Ionisation energy and minimum direct gap of films that contain aluminium

Calculated ionisation energy and minimum direct gap are given for 10 films that contain aluminium. The calculations were done with PBEsol in CP2K. For the structures, an earlier relaxation with r2SCAN was used.

\begin{tabular}{lrrrr}
\hline
crystal & crystal structure & film & ionisation energy (eV) & minimum direct gap (eV) \\
\hline
Al2PN(11-20) & R3m & 6.9 Å & 5.4 & 1.3 \\
AlAs(11-20) & wurtzite & 10.0 Å & 5.3 & 1.8 \\
Al2InSb3(100) & I-4m2 & 8.9 Å & 4.7 & 1.0 \\
Al4GaSb5(100) & Imm2 & 4.4 Å & 5.2 & 1.4 \\
Al5As3P2(11-20) & R3m & 7.9 Å & 5.6 & 1.4 \\
Al2GaAs2P(11-20) & P3m1 & 5.9 Å & 5.3 & 0.4 \\
AlGaIn3P5(11-20) & R3m & 8.1 Å & 5.4 & 1.6 \\
Al2B3As5(100) & C2 & 16.5 Å & 4.5 & 0.9 \\
LaAlO3(11-20) & R-3c & 5.4 Å & 5.7 & 3.8 \\
AlInCu2O4(10-10) & P-3m1 & 5.3 Å & 5.0 & 1.1 \\
\hline
\end{tabular}

When the crystals are compared, a higher ionisation energy is usually matched by a larger minimum direct gap. One exception is Al5As3P2(11-20) compared with AlAs(11-20): Al5As3P2(11-20) has the higher ionisation energy of the two (5.6 eV against 5.3 eV), yet its minimum direct gap is smaller (1.4 eV against 1.8 eV). The same kind of deviation is also seen when Al2GaAs2P(11-20) is compared with AlInCu2O4(10-10). A higher ionisation energy is computed for Al2GaAs2P(11-20) (5.3 eV against 5.0 eV). Even so, a smaller minimum direct gap is computed for Al2GaAs2P(11-20) (0.4 eV) than for AlInCu2O4(10-10) (1.1 eV).